### Density of states near the Fermi level and formation energy, computed for crystals of three elements

This table contains 10 crystals of three elements with their density of states near the Fermi level and formation energy, calculated with r2SCAN in VASP.

```
crystal   structure  DOS within 0.2 eV of the Fermi level (states/eV per atom)  formation energy (eV/atom)
KAsTe2       P4/mbm                                                       0.63                       −0.30
Al2NiCu        P4mm                                                       0.30                       −0.33
Zr2W2C3         R3m                                                       0.42                       −0.55
NiIrSi4        R-3m                                                       0.18                       −0.44
ScInP2       P4/mmm                                                       0.29                       −0.81
MgCuSb     P6_3/mmc                                                       0.11                       −0.15
TiPtGe2      Pmc2_1                                                       0.50                       −0.48
CoNiB2       P2_1/m                                                       0.44                       −0.28
ThAu2Si2     I4/mmm                                                       0.28                       −0.58
NaAg3H4        Pmmm                                                       0.05                        0.21
```

Across the listed crystals, formation energy and density of states near the Fermi level vary without a clear connection. Among the crystals listed, formation energy is highest for NaAg3H4 and lowest for ScInP2, with 0.21 eV/atom and −0.81 eV/atom respectively.